Below are maximum shift of a host atom and defect formation energy of 9 point defects in crystals that contain boron. All values were calculated with PBEsol in GPAW.

```
crystal,crystal structure,defect,max. shift of a host atom (Å),defect formation energy (eV)
B2AsP,P-4m2,"P interstitial, cell of 33 atoms",1.01,6.0
AlMoB,Cmcm,"Mo vacancy, cell of 29 atoms",0.19,2.9
TaVBe2B2,P-6m2,"Ta-on-Be antisite, cell of 24 atoms",0.33,6.8
B3AsP2,P3m1,"As vacancy, cell of 23 atoms",0.13,4.9
CsBC7,Amm2,"B vacancy, cell of 35 atoms",0.17,6.8
B6P,R-3m,"B-on-P antisite, cell of 28 atoms",0.15,4.5
MnB2,P6/mmm,"Mn vacancy, cell of 23 atoms",0.05,0.4
CrB2,P6/mmm,"B vacancy, cell of 23 atoms",0.06,0.1
NaPt3B,P6/mmm,"B vacancy, cell of 29 atoms",0.11,1.9
```

On the whole, defect formation energy follows maximum shift of a host atom: the larger the maximum shift of a host atom, the higher the defect formation energy, with exceptions. The Mo vacancy in AlMoB and the As vacancy in B3AsP2 go against this: the Mo vacancy in AlMoB has the larger maximum shift of a host atom (0.19 Å against 0.13 Å) but the lower defect formation energy (2.9 eV against 4.9 eV). Mean maximum shift of a host atom: 0.43 Å for the 3 crystals that contain phosphorus, 0.15 Å for the others.

All defects are neutral, with energies referred to atoms exchanged with the pure elements.